We ran PBEsol calculations in VASP for 18 crystals that contain lead, and the table shows the resulting density, volume per atom and density of states near the Fermi level. The mean atomic mass column needs no calculation of its own, since the formula fixes it.

| crystal | mean atomic mass (u) | density (g/cm³) | volume per atom (Å³) | DOS within 0.2 eV of the Fermi level (states/eV per atom) |
|---|---|---|---|---|
| Si3Sn6Pb (Cm) | 100.4 | 5.5 | 30.31 | 0.04 |
| Si2Ge3Pb (P3m1) | 80.2 | 5.4 | 24.61 | 0.16 |
| CaTiPbBiO6 (F-43m) | 60.0 | 7.3 | 13.73 | 0.20 |
| Ge5Pb3 (Pmm2) | 123.1 | 7.0 | 29.13 | 0.20 |
| LiAg5Pb2 (Pm) | 120.1 | 10.5 | 18.92 | 0.27 |
| CdAg5Pb2 (Pmm2) | 133.3 | 11.1 | 20.02 | 0.28 |
| TiTaPb2O6 (P4/mmm) | 73.9 | 9.7 | 12.63 | 0.29 |
| ZnCu2PbSe4 (I-4) | 89.4 | 6.3 | 23.45 | 0.31 |
| GaAu4Pb (R3) | 177.5 | 15.1 | 19.48 | 0.37 |
| Ge2SnPb4C3 (P3m1) | 112.9 | 8.5 | 22.05 | 0.42 |
| La2Al3Pb (Pmm2) | 94.3 | 6.1 | 25.67 | 0.43 |
| HfRuPb2O6 (P4/mmm) | 79.0 | 10.1 | 12.97 | 0.48 |
| MnAlPb (P4/nmm) | 96.4 | 8.8 | 18.15 | 0.49 |
| Ca3Hf3Pb2C2 (P-4m2) | 109.4 | 8.9 | 20.48 | 0.53 |
| SnPb (F222) | 163.0 | 9.3 | 29.09 | 0.54 |
| KPbAs (P4_2/mmc) | 107.1 | 5.1 | 34.56 | 0.58 |
| Zr4AlPb (P-6m2) | 99.8 | 7.9 | 21.11 | 0.83 |
| LaFe2Pb2 (I4/mmm) | 133.0 | 9.9 | 22.36 | 0.85 |

At the upper end of the density range is GaAu4Pb, with 15.1 g/cm³. At the lower end is KPbAs, with 5.1 g/cm³. As a rule of thumb for this set, the larger the volume per atom, the lower the density, with some exceptions. One exception is LaFe2Pb2. Its volume per atom is larger than that of CaTiPbBiO6 (22.36 Å³ against 13.73 Å³), yet its density is higher (9.9 g/cm³ against 7.3 g/cm³). The atoms in LaFe2Pb2 weigh 133.0 u on average and those in CaTiPbBiO6 weigh 60.0 u. That difference is what makes LaFe2Pb2 denser, even with its larger volume per atom.